**Computed volume per atom and density: crystals that contain zinc**

For this exercise we took 13 crystals that contain zinc and calculated their volume per atom and density with PET-OMat-S, using UPET 0.3.1. The results are in the table. We did not calculate the mean atomic mass. It came straight from the formula of each crystal.

| crystal | structure | volume per atom (Å³) | mean atomic mass (u) | density (g/cm³) |
|---|---|---|---|---|
| Mg2Zn2HgTe5 | R3m | 32.98 | 102 | 5.1 |
| Zn4CdTe5 | I-4m2 | 30.85 | 101 | 5.4 |
| ZnCd5Se3S3 | P3m1 | 26.98 | 80 | 4.9 |
| ZnSnAs2 | P3m1 | 26.42 | 83 | 5.2 |
| CdZnS2 | Cm | 23.06 | 60 | 4.4 |
| ZnCu2PbS4 | I-4 | 21.16 | 66 | 5.2 |
| ZnCdCu4Sn2S8 | C2 | 21.02 | 58 | 4.6 |
| HfZnCu2S4 | I-4 | 20.11 | 62 | 5.2 |
| Zn3S4 | Fd-3m | 18.97 | 46 | 4.1 |
| ZnAlGa | R-3m | 18.46 | 54 | 4.9 |
| Zn3SeS2 | P-3m1 | 17.56 | 57 | 5.3 |
| MgZnO2 | Cm | 12.31 | 30 | 4.1 |
| ZnCo6P4 | P-6m2 | 11.27 | 49 | 7.3 |

Looking down the volume per atom column, we found the largest value for Mg2Zn2HgTe5 (32.98 Å³) and the smallest for ZnCo6P4 (11.27 Å³). When we sorted the crystals by volume per atom, the mean atomic mass mostly rose along with it: where the volume per atom was larger, the mean atomic mass was usually higher too. The trend did not hold for every pair. Zn3S4 had the larger volume per atom (18.97 Å³ against 17.56 Å³), yet its mean atomic mass (46 u) was lower than that of Zn3SeS2 (57 u).